## Crystals of three elements: formation energy and Young's modulus

Each row holds one of 8 crystals of three elements. The columns give the formation energy and Young's modulus, calculated with PBE+D3(BJ) in VASP 6.6.1.

```
crystal          formation energy (eV/atom)  Young's modulus (GPa)
CdSiN2 (R3m)                         −0.169                 159.68
SrCaH4 (P4/nmm)                      −0.575                  69.68
BiSbS3 (R3m)                         −0.399                  61.20
In2Se2S (P-3m1)                      −0.517                  39.38
LiBiBr4 (C2/m)                       −1.221                  20.84
Ti2Br3Cl5 (P1)                       −1.556                  17.51
ZrTiCl8 (P2)                         −1.784                  17.35
Be2BrCl3 (Cm)                        −1.402                  16.67
```

The Young's modulus and the formation energy tend to rise together. Where the Young's modulus is higher, the formation energy is mostly higher too. Against the trend, the formation energy of SrCaH4 is lower than that of BiSbS3, at −0.575 eV/atom against −0.399 eV/atom. This holds although the Young's modulus of SrCaH4 is higher, at 69.68 GPa against 61.20 GPa.

For the 3 crystals that contain chlorine, the formation energy averages −1.581 eV/atom. For all others it averages −0.576 eV/atom. The largest value of the formation energy is −0.169 eV/atom, for CdSiN2. The smallest is −1.784 eV/atom, for ZrTiCl8.